Ionisation energy, electron affinity and band gap of single layers that contain iodine

For 11 single layers that contain iodine, the following table gives the ionisation energy, electron affinity and band gap as calculated with HSE06@PBE in GPAW. The structures used here come from an earlier relaxation with PBEsol.

\begin{tabular}{lrrr}
\hline
crystal & ionisation energy (eV) & electron affinity (eV) & band gap (eV) \\
\hline
ZnSnI6 & 6.716 & 5.025 & 1.69 \\
ZnHgI4 & 6.462 & 4.572 & 1.89 \\
TeI & 5.825 & 4.315 & 1.51 \\
ZrIN & 5.527 & 3.816 & 1.71 \\
ZnI2 & 6.564 & 3.698 & 2.87 \\
BiI3 & 6.907 & 3.609 & 3.30 \\
BiSbI6 & 6.546 & 3.606 & 2.94 \\
SnI2 & 6.147 & 3.508 & 2.64 \\
TaNbSe2S2I4 & 5.366 & 3.212 & 2.15 \\
InI & 5.023 & 2.481 & 2.54 \\
CaI2 & 7.273 & 2.200 & 5.07 \\
\hline
\end{tabular}

Looking down the band gap column, the largest value belongs to CaI2 (5.07 eV) and the smallest to TeI (1.51 eV). A larger electron affinity mostly goes with a smaller band gap in this table, although the trend is not strict. Not every crystal fits, though. BiI3 has a larger electron affinity than InI (3.609 eV against 2.481 eV), yet a larger band gap (3.30 eV against 2.54 eV).